**Calculated minimum direct gap and lattice parameter a of crystals of space group P3 that contain oxygen**

For 10 crystals of space group P3 that contain oxygen, the table gives the minimum direct gap and lattice parameter a, all calculated in GPAW 26.7.0 at the PBEsol level.

| crystal | minimum direct gap (eV) | a (Å) |
|---|---|---|
| SiGePb2O8 | 1.412 | 5.4063 |
| Ba3Si6N4O9 | 4.651 | 7.2787 |
| Si2GeSnO8 | 3.436 | 5.1851 |
| HfSi2PbO8 | 1.889 | 5.5169 |
| HfSi2CO8 | 4.871 | 4.8312 |
| HfSi2GeO8 | 4.428 | 5.2773 |
| Si3SnO8 | 3.459 | 5.1846 |
| TiSi3O8 | 4.418 | 5.2144 |
| HfTiSi2O8 | 4.330 | 5.6421 |
| SiGeSn2O8 | 2.740 | 5.3509 |

The largest lattice parameter a in the table belongs to Ba3Si6N4O9, at 7.2787 Å, and the smallest lattice parameter a belongs to HfSi2CO8, at 4.8312 Å. In this table, the minimum direct gap and the lattice parameter a don't seem to be related in any clear way.